**Exercise: elastic constant C44 and maximum zone-centre phonon frequency without LO shift of crystals that contain titanium**

Below are 12 crystals that contain titanium. Their elastic constant C44 and maximum zone-centre phonon frequency without LO shift were computed at the PBE level with VASP.

```
crystal                    C44 (GPa)  max. phonon at Γ, no LO shift (cm⁻¹)
MgTiO3 (cubic perovskite)         71                                615.22
TiHgN2 (P3m1)                     20                                786.84
TiPt (CsCl type)                  50                                137.78
HfTiC2 (P4/mmm)                  166                                636.01
HfTi2N3 (P-3m1)                  191                                550.13
Ti2SnPbO6 (P4mm)                  27                                776.96
TiRu (CsCl type)                  87                                219.75
TiAlCo2 (P4/mmm)                 106                                377.78
Hf3TiC2N2 (P4mm)                 174                                611.37
Ti2Ni (antifluorite)               7                                248.11
Ti3NbN4 (Pm-3m)                  149                                550.35
TiWSi2 (P-6m2)                   134                                410.04
```

Look at the column for the elastic constant C44. Its largest entry, 191 GPa, is that of HfTi2N3. Its smallest entry, 7 GPa, is that of Ti2Ni. Plotting the maximum zone-centre phonon frequency without LO shift against the elastic constant C44 would give a scattered picture. In this table the two show no clear connection.